# Worked example: density of states near the Fermi level and work function of films that contain nickel

The density of states near the Fermi level and work function of 13 films that contain nickel were calculated with AM05. The program was SIESTA. The results are in the table. The crystal structures were relaxed beforehand with PBE.

```
crystal         crystal structure    film  DOS within 0.2 eV of the Fermi level (states/eV per atom)  work function (eV)
Ni3Pd(111)             Cu3Au type   6.3 Å                                                      2.076                4.86
NiRu(101)                  P4/mmm  12.7 Å                                                      1.572                4.97
NbNiSi(101)              P4_2/mmc   6.6 Å                                                      1.048                3.14
CoNiCuMo(100)               I-4m2   7.2 Å                                                      1.042                4.33
Ni3Au2Sn2(001)               C2/m  10.0 Å                                                      0.746                4.16
CoNiSiGe(010)              Pmn2_1  16.0 Å                                                      0.674                4.48
ZrNiP2(100)                P4/nmm   5.4 Å                                                      0.649                4.08
AlNiCu(010)                    Cm   5.5 Å                                                      0.534                4.06
NiPdSi2(010)               Pmc2_1  11.9 Å                                                      0.462                4.21
Ni2SiGe(100)               Pmn2_1   6.8 Å                                                      0.446                4.38
NiSiGe(110)          half-Heusler   4.0 Å                                                      0.426                4.41
NiSi(100)                    Pnma  10.3 Å                                                      0.412                4.67
NiPdSiGe(100)              Pmn2_1   5.1 Å                                                      0.405                4.37
```

There is no clear connection between the density of states near the Fermi level and the work function in these data. Of all the crystals, Ni3Pd(111) has the highest density of states near the Fermi level. It is 2.076 states/eV per atom. At the other end stands NiPdSiGe(100), with 0.405 states/eV per atom. Compare NbNiSi(101) with CoNiCuMo(100). The density of states near the Fermi level is almost equal, 1.048 states/eV per atom and 1.042 states/eV per atom. But the work function is 3.14 eV for NbNiSi(101) and 4.33 eV for CoNiCuMo(100). On average, the density of states near the Fermi level is 0.553 states/eV per atom for the crystals that contain silicon, of which there are 7. It is 1.103 states/eV per atom for the rest.